Data on point defects in crystals that contain zinc: maximum gap near the Fermi level and defect formation energy

All maximum gap near the Fermi level and defect formation energy values for the 12 point defects in crystals that contain zinc below were calculated in GPAW 26.7.0 at the PBEsol level.

\begin{tabular}{lrrrr}
\hline
crystal & crystal structure & defect & max. gap near the Fermi level (eV) & defect formation energy (eV) \\
\hline
ZnTl2GeSe4 & I-42m & Ge vacancy, cell of 31 atoms & 0.250 & 4.11 \\
MgZn2CdO4 & P3m1 & O vacancy (next to 1 Mg and 3 Zn), cell of 31 atoms & 0.337 & 4.47 \\
Zn3Cd3Te5Se & P3m1 & Te vacancy (site 4 of 5), cell of 35 atoms & 0.373 & 2.19 \\
MgZn2Cd3Te6 & P3m1 & Te vacancy (site 6 of 6), cell of 35 atoms & 0.700 & 2.89 \\
Zn4CdSe4S & R3m & Se interstitial, cell of 31 atoms & 0.940 & 1.54 \\
ZnCd6S7 & Cm & Cd vacancy (site 4 of 6), cell of 27 atoms & 1.233 & 3.98 \\
ZnSe & zinc blende & Zn-on-Se antisite, cell of 32 atoms & 1.236 & 3.29 \\
CdZnS2 & P3m1 & Cd-on-Zn antisite, cell of 36 atoms & 1.298 & 0.24 \\
Zn5Se2S3 & R3m & S vacancy (site 2 of 3), cell of 29 atoms & 1.444 & 3.79 \\
MgZnO2 & P3m1 & O interstitial, cell of 37 atoms & 1.837 & 1.50 \\
Ba2ZnMoO6 & Fm-3m & Zn-on-Mo antisite, cell of 40 atoms & 1.963 & 9.38 \\
ZnGeO3 & R-3 & Zn-on-Ge antisite, cell of 40 atoms & 2.107 & 4.40 \\
\hline
\end{tabular}

The maximum gap near the Fermi level and the defect formation energy show no clear relation to each other in this table. For the 6 crystals that contain cadmium, the mean maximum gap near the Fermi level comes to 0.814 eV, and for the others to 1.473 eV. All defects considered here are neutral, with energies given for atoms exchanged with the pure elements.